## Crystals of two elements: band gap, mean nearest-neighbour distance and density

Values of band gap, mean nearest-neighbour distance and density for 16 crystals of two elements follow. They were calculated with HSE06+D3 in VASP.

```
crystal	band gap (eV)	mean nearest-neighbour distance (Å)	density (g/cm³)
HgSe (P3_221)	1.6	2.51	8.538
HgBr (I4/mmm)	3.1	2.56	7.301
BiSe2 (C2/m)	1.3	2.59	7.281
HfSe3 (P2_1/m)	1.1	2.52	7.273
Sb2Te3 (R-3m)	0.4	3.01	6.478
HgCl2 (fluorite)	1.1	2.84	6.375
BaO (rock salt)	3.3	2.75	6.091
In2Se3 (P-3m1)	0.8	2.69	5.929
ZrSe3 (P2_1/m)	1.2	2.53	5.625
InTe (R3m)	1.0	2.81	5.531
Al2Te5 (C2/m)	1.5	2.65	4.976
InS (P6_3/mmc)	1.8	2.52	4.542
SiTe2 (C2/c)	1.4	2.51	4.332
GaS (P6_3/mmc)	2.5	2.33	3.846
MgCl2 (R-3m)	7.0	2.50	2.304
CS2 (P4_2/mnm)	4.1	1.54	1.363
```

A larger band gap tends to go with a smaller mean nearest-neighbour distance, with some exceptions. BaO is an exception: its band gap is larger than that of HfSe3 (3.3 eV against 1.1 eV), yet its mean nearest-neighbour distance is larger (2.75 Å against 2.52 Å). Sb2Te3 has the largest mean nearest-neighbour distance (3.01 Å), CS2 the smallest mean nearest-neighbour distance (1.54 Å).